## Calculated mean nearest-neighbour distance and surface energy of films that contain antimony

The values in the table below are the mean nearest-neighbour distance and surface energy of 14 films that contain antimony, calculated with PBEsol using VASP 6.6.1.

```
crystal,crystal structure,film,mean nearest-neighbour distance (Å),surface energy (J/m²)
Sb4Te3Se3(010),C2/m,4.2 Å,2.6424,0.23
In5BiSb4(11-20),R3m,4.6 Å,2.7979,0.35
In3SbAs2(11-20),P3m1,4.4 Å,2.6280,0.40
In3SbAsP(11-20),P3m1,4.4 Å,2.5816,0.41
MgSb2(010),P2_1/m,6.1 Å,2.8738,0.51
AlIn2Sb2N(100),I-4m2,6.2 Å,2.4241,0.53
Al5Sb3As2(100),I-4m2,4.2 Å,2.5052,0.57
Al4GaSb3P2(11-20),R3m,8.3 Å,2.4948,0.58
AlGa2SbP2(11-20),P3m1,6.0 Å,2.3937,0.72
Al5Sb2P3(100),I-4m2,8.1 Å,2.4103,0.74
B2SbAs(11-20),R3m,3.5 Å,2.0336,1.04
BaTiNi2Sb2(11-20),R3m,8.5 Å,2.4901,1.10
SbO2(001),C2/c,6.5 Å,1.9551,1.28
ScNiSb(110),half-Heusler,12.8 Å,2.5494,1.59
```

Of all the crystals in the table, MgSb2(010) has the largest mean nearest-neighbour distance, at 2.8738 Å, while SbO2(001) has the smallest, at 1.9551 Å. The mean nearest-neighbour distance tends to move opposite to the surface energy, in the sense that crystals whose surface energy is higher mostly have a smaller mean nearest-neighbour distance. ScNiSb(110) and AlGa2SbP2(11-20) go against the trend. With a surface energy of 1.59 J/m², ScNiSb(110) lies above AlGa2SbP2(11-20) at 0.72 J/m², while its mean nearest-neighbour distance is larger, at 2.5494 Å against 2.3937 Å.